## Band gap and lattice parameter c computed for crystals of space group P4mm that contain chlorine

We collect here the band gap and lattice parameter c of 6 crystals of space group P4mm that contain chlorine. Each value was computed with PBEsol using Quantum ESPRESSO.

```
crystal    band gap (eV)  c (Å)
Ba2BrClF2            5.0   7.31
CsKHCl               2.9   6.88
BaZrCl2O2            1.8   7.81
Sr2H2BrCl            3.7   7.07
CsRbICl              4.1   7.50
Ba2IClF2             4.3   8.10
```

The table shows no clear relation between the band gap and the lattice parameter c. Ba2BrClF2 shows the largest band gap in the table, with 5.0 eV. BaZrCl2O2 lies at the other end, with 1.8 eV.